# Selected crystals that contain niobium: calculated density and formation energy

The table lists the density and formation energy of 15 crystals that contain niobium, calculated with PBEsol in Quantum ESPRESSO.

| crystal | structure | density (g/cm³) | formation energy (eV/atom) |
|---|---|---|---|
| Sr2ScNbO6 | I4/mmm | 5.180 | -3.213 |
| Sr3Zr2Nb2O12 | R-3m | 5.184 | -3.151 |
| ZrNbO4 | P2_1 | 6.163 | -3.044 |
| SrLi2TaNbO7 | I4mm | 5.757 | -2.822 |
| K2NbVO6 | Fm-3m | 4.518 | -2.408 |
| Na2NbVO6 | Fm-3m | 4.231 | -2.381 |
| LiNbF3 | R-3c | 4.646 | -2.058 |
| TiNbV2N4 | P3m1 | 5.762 | -1.331 |
| Ti2NbAs2C | P3m1 | 6.634 | -0.733 |
| NbSiAs | P4/nmm | 6.834 | -0.682 |
| Nb2GaC | P6_3/mmc | 7.852 | -0.618 |
| NbVIr6 | Fm-3m | 19.022 | -0.535 |
| NbV2C3 | Immm | 6.690 | -0.511 |
| Nb2GeAs | P6_3/mmc | 7.832 | -0.409 |
| TaNb5 | F-43m | 9.844 | 0.149 |

A higher density mostly goes with a higher formation energy in these crystals. An exception is Sr3Zr2Nb2O12: its density is higher than that of Na2NbVO6 (5.184 g/cm³ against 4.231 g/cm³), yet its formation energy is lower (-3.151 eV/atom against -2.381 eV/atom).